## Properties of phosphorus-doped crystals: maximum gap near the Fermi level, substitution energy and change in volume per atom

For 14 phosphorus-doped crystals, the maximum gap near the Fermi level, substitution energy and change in volume per atom were computed with PBE using the unnamed code, and the results are given in the table.

```
crystal      crystal structure                     defect  max. gap near the Fermi level (eV)  substitution energy (eV)  change in volume (%)
Al2O3                     R-3c  P-doped, cell of 40 atoms                               2.515                     9.815                   5.0
ZnS                        R3m  P-doped, cell of 30 atoms                               1.761                     2.312                   0.1
LaGd3O6                     Pm  P-doped, cell of 30 atoms                               1.754                     5.508                   5.3
ScAlO3                     R32  P-doped, cell of 40 atoms                               1.744                     8.998                   5.2
Al2S3                     P6_1  P-doped, cell of 30 atoms                               1.685                     2.482                   0.8
Ga2O3                     C2/m  P-doped, cell of 30 atoms                               1.319                     5.752                   7.0
Al3GaIn2N6                P3m1  P-doped, cell of 36 atoms                               1.042                     2.241                   3.8
Zn3Cd3Se2S4               P3m1  P-doped, cell of 36 atoms                               0.898                     2.238                   0.0
ZnCdSeS                   Pmm2  P-doped, cell of 32 atoms                               0.894                     2.105                   0.0
Si2SnC3                     Cm  P-doped, cell of 24 atoms                               0.807                     1.868                  -0.7
TiSiC2                      Cm  P-doped, cell of 40 atoms                               0.619                     1.298                   2.7
InHO2                   Pmn2_1  P-doped, cell of 32 atoms                               0.601                     5.470                   7.3
TeSe5                       P1  P-doped, cell of 30 atoms                               0.596                     0.649                  -3.1
MnCd2S3                   P3m1  P-doped, cell of 24 atoms                               0.473                     1.755                  -0.6
```

Across the table, the maximum gap near the Fermi level is usually larger where the substitution energy is higher. Compared with P-doped ZnS, P-doped Ga2O3 has a higher substitution energy (5.752 eV versus 2.312 eV) but a smaller maximum gap near the Fermi level (1.319 eV versus 1.761 eV), contrary to the general pattern. P-doped InHO2 likewise departs from the trend. Its substitution energy (5.470 eV) is higher than that of P-doped Zn3Cd3Se2S4 (2.238 eV), while its maximum gap near the Fermi level, at 0.601 eV, is smaller than the 0.898 eV of P-doped Zn3Cd3Se2S4.

The defects are neutral, and their energies refer to atoms exchanged with the pure elements.